Results for crystals of space group P222: band gap and lattice parameter b

Calculations with PBEsol in VASP give the band gap and lattice parameter b for each of the 15 crystals of space group P222 in the table.

| crystal | band gap (eV) | b (Å) |
|---|---|---|
| AlInB2Sb4 | 0.00 | 6.70 |
| SiGeSnPb5 | 0.00 | 6.51 |
| AlGa2InSb4 | 0.00 | 7.83 |
| In4Sb2AsP | 0.00 | 6.28 |
| AlInAu2Sb4 | 0.00 | 7.70 |
| RbYCdN2 | 0.31 | 6.12 |
| CsRbY2Cd2N4 | 0.33 | 6.14 |
| CsYCdN2 | 0.37 | 6.14 |
| GaInCdTe4 | 0.59 | 6.19 |
| GaInCdSe4 | 0.84 | 5.78 |
| Sc3In5N8 | 1.11 | 4.95 |
| GaInCdS4 | 1.49 | 5.56 |
| Mg5Cd3Te8 | 1.62 | 6.46 |
| Mg5Cd3Se8 | 1.66 | 6.00 |
| Mg5Cd3S8 | 2.30 | 5.73 |

As a tendency, a larger band gap goes with a smaller lattice parameter b. A few crystals may depart from it. Compare Mg5Cd3Te8 with RbYCdN2: the band gap is larger for Mg5Cd3Te8 (1.62 eV) than for RbYCdN2 (0.31 eV), while the lattice parameter b of Mg5Cd3Te8 (6.46 Å) is larger than that of RbYCdN2 (6.12 Å). This is an exception to the tendency. Mg5Cd3Se8 and Sc3In5N8 also go against the tendency. The band gap of Mg5Cd3Se8 is larger, 1.66 eV compared with 1.11 eV, but its lattice parameter b is larger, with 6.00 Å against 4.95 Å for Sc3In5N8. A mean band gap of 1.86 eV is found for the 3 crystals that contain magnesium, against 0.42 eV for the remaining ones. Band gaps calculated with PBEsol are usually smaller than measured ones.